We ran rev-vdW-DF2 calculations in CP2K for 16 crystals of space group I4mm, and the table gives their density of states near the Fermi level and volume per atom.

```
crystal    DOS within 0.2 eV of the Fermi level (states/eV per atom)  volume per atom (Å³)
TiTaCu2Ag                                                      1.001                15.123
TiCu2AgMo                                                      0.939                14.620
TiCu2AgW                                                       0.887                14.636
TaVSe5                                                         0.693                37.114
LaGa3Rh                                                        0.609                20.125
HfPdBi                                                         0.475                22.354
VSiGe                                                          0.442                13.973
WMoO5                                                          0.425                17.748
ZrTi3NbN5                                                      0.388                10.422
LaRhSn3                                                        0.364                26.200
LaRhSi3                                                        0.344                18.286
SrPtGe3                                                        0.340                21.519
LaRhGe3                                                        0.326                20.600
LaIrGe3                                                        0.290                20.701
WSiGe                                                          0.187                14.624
MoSiGe                                                         0.150                14.622
```

Sorting the crystals by density of states near the Fermi level leaves the volumes per atom without a clear trend. The density of states near the Fermi level ranges from 0.150 states/eV per atom for MoSiGe up to 1.001 states/eV per atom for TiTaCu2Ag. Replacing one element by its heavier group neighbours, as in LaRhSi3 0.344 states/eV per atom, LaRhGe3 0.326 states/eV per atom, LaRhSn3 0.364 states/eV per atom, moves the density of states near the Fermi level in both directions. A mean density of states near the Fermi level of 0.942 states/eV per atom holds for the 3 crystals that contain copper, compared with 0.387 states/eV per atom for the others.